**Density and mean nearest-neighbour distance across crystals of space group I4/mmm**

The numbers in this table are calculated, not measured: density and mean nearest-neighbour distance for 10 crystals of space group I4/mmm, from r2SCAN+D3(BJ) runs in GPAW 26.7.0.

```
crystal	density (g/cm³)	mean nearest-neighbour distance (Å)
AuF	11.390	2.41
HgF	10.122	2.18
In	7.468	3.26
Hf2CS2	7.046	2.37
PbF4	6.545	2.04
I	5.437	3.22
Br	4.638	2.85
NbF4	4.278	1.93
BaS2	3.949	2.49
BaAl4	3.494	2.86
```

Sorting by mean nearest-neighbour distance leaves the density column without any clear trend. In comes out with the largest mean nearest-neighbour distance, 3.26 Å. The smallest mean nearest-neighbour distance belongs to NbF4, at 1.93 Å.